### Results on band gap and formation energy for crystals that contain antimony

Calculations with PBE+D3(BJ) in GPAW have now been completed for 8 crystals that contain antimony, and the table presents the resulting band gap and formation energy. Unlike the other columns, the mean atomic mass was not calculated but derived from the formula.

| crystal | structure | mean atomic mass (u) | band gap (eV) | formation energy (eV/atom) |
|---|---|---|---|---|
| Bi5SbTe5Se4 | Cm | 141.4 | 0.180 | -0.27 |
| Bi4Sb4Te3Se3S6 | Pm | 106.8 | 0.232 | -0.29 |
| Sb8Se3S | P3m1 | 103.6 | 0.000 | -0.12 |
| Ga2SbBr | Cm | 85.3 | 0.637 | -0.25 |
| Sb8Se3S9 | Pm | 75.0 | 0.987 | -0.36 |
| AlInSbP | P3m1 | 73.6 | 0.150 | -0.17 |
| Ga3SbAsP | Cm | 72.8 | 0.347 | -0.25 |
| B5SbN6 | P-6m2 | 21.7 | 0.000 | 0.63 |

Crystals with a higher formation energy tend to have a smaller band gap, although the relation is not strict. This does not hold for Ga2SbBr and Bi4Sb4Te3Se3S6. The formation energy is -0.25 eV/atom for Ga2SbBr and -0.29 eV/atom for Bi4Sb4Te3Se3S6, while the band gap is 0.637 eV and 0.232 eV, so the band gap of Ga2SbBr is larger.